For 6 silicon-doped crystals that contain phosphorus, the table gives the substitution energy and distance to the site's neighbours as calculated with PBE. The calculations were run in the unnamed plane-wave code.

| crystal | crystal structure | defect | substitution energy (eV) | mean distance to neighbours (Å) |
|---|---|---|---|---|
| GaAlP2 | P-4m2 | Si-doped, cell of 32 atoms | 1.85 | 2.2920 |
| AlB2P3 | Cmc2_1 | Si-doped, cell of 72 atoms | 1.37 | 2.3118 |
| AlGa2AsP2 | P3m1 | Si-doped, cell of 24 atoms | 1.50 | 2.4208 |
| GaIn3As2P2 | R3m | Si-doped, cell of 32 atoms | 1.43 | 2.4999 |
| Ta2AsP | Imm2 | Si-doped, cell of 36 atoms | 1.36 | 2.5869 |
| Nb2AsP | Imm2 | Si-doped, cell of 36 atoms | 0.76 | 2.5991 |

There is a general tendency for the distance to the site's neighbours to fall as the substitution energy rises, though not in every case. Compare Si-doped AlGa2AsP2 and Si-doped AlB2P3: the substitution energy is higher for Si-doped AlGa2AsP2 (1.50 eV, against 1.37 eV), but the distance to the site's neighbours is larger (2.4208 Å, against 2.3118 Å).

The defects are neutral, and their energies are for atoms exchanged with the pure elements.